Using HISS as implemented in the unnamed code, the band gap, electron affinity, net spin moment per atom and ionisation energy of 6 films that contain oxygen were calculated. The results are shown below. All structures used here had first been relaxed with HSE06.

| crystal | crystal structure | film | band gap (eV) | electron affinity (eV) | net moment per atom (μB) | ionisation energy (eV) |
|---|---|---|---|---|---|---|
| Ba2CuP2O8(001) | C2/m | 6.6 Å | 4.726 | 2.64 | 0.077 | 7.361 |
| BaY2NiO5(100) | Immm | 3.7 Å | 4.130 | 1.39 | 0.222 | 5.524 |
| La2MgMnO6(11-20) | R-3 | 5.5 Å | 3.577 | 3.92 | 0.300 | 7.496 |
| CoAs2O6(11-20) | P-31m | 4.8 Å | 4.571 | 4.92 | 0.333 | 9.491 |
| NiMoO4(110) | Cmcm | 4.7 Å | 3.972 | 5.26 | 0.333 | 9.228 |
| MoO2(311) | fluorite | 8.9 Å | 2.814 | 3.26 | 0.667 | 6.072 |

Where the band gap is larger, the net spin moment per atom is mostly smaller. CoAs2O6(11-20) goes against this trend. Its band gap is larger than that of La2MgMnO6(11-20), 4.571 eV against 3.577 eV. Yet its net spin moment per atom is larger, 0.333 μB against 0.300 μB. The net spin moment per atom ranges from 0.077 μB for Ba2CuP2O8(001) to 0.667 μB for MoO2(311).